**Point defects in crystals that contain cadmium: change in volume per atom, distance to the site's neighbours and density of states near the Fermi level**

For 9 point defects in crystals that contain cadmium, the change in volume per atom, distance to the site's neighbours and density of states near the Fermi level were calculated with PBEsol using VASP 6.6.1. The results are given in the table.

```
crystal     crystal structure                      defect  change in volume (%)  mean distance to neighbours (Å)  DOS within 0.4 eV of the Fermi level (states/eV per atom)
LiCd                     R-3m                      25% In                 3.022                           3.0088                                                      0.352
Ca2AlCd2As                P-6  Pb-doped, cell of 36 atoms                 1.257                           3.0867                                                      0.274
ZnCdPt2                P4/mmm  Sn-doped, cell of 32 atoms                 0.321                           2.8821                                                      0.225
CdCO               I2_12_12_1   B-doped, cell of 24 atoms                -0.299                           1.4053                                                      0.174
Cd                        hcp                    2.78% Al                -0.349                           2.8971                                                      0.247
Li2CdAu               Heusler  Ga-doped, cell of 32 atoms                -0.625                           2.6662                                                      0.292
Al5Cd2                 I4/mmm  Ga-doped, cell of 35 atoms                -0.783                           2.9483                                                      0.388
CdAg                CsCl type                      25% Li                -1.226                           2.8584                                                      0.257
CdSiTeC                   R3m  Al-doped, cell of 28 atoms                -2.205                           1.9994                                                      0.196
```

With some exceptions, the crystals with a higher density of states near the Fermi level are also those with a larger distance to the site's neighbours. Compared with Cd with 2.78% Al, Ga-doped Li2CdAu has a higher density of states near the Fermi level (0.292 states/eV per atom against 0.247 states/eV per atom) and nevertheless a smaller distance to the site's neighbours (2.6662 Å against 2.8971 Å). Of the crystals in the table, Pb-doped Ca2AlCd2As has the largest distance to the site's neighbours (3.0867 Å) and B-doped CdCO the smallest distance to the site's neighbours (1.4053 Å).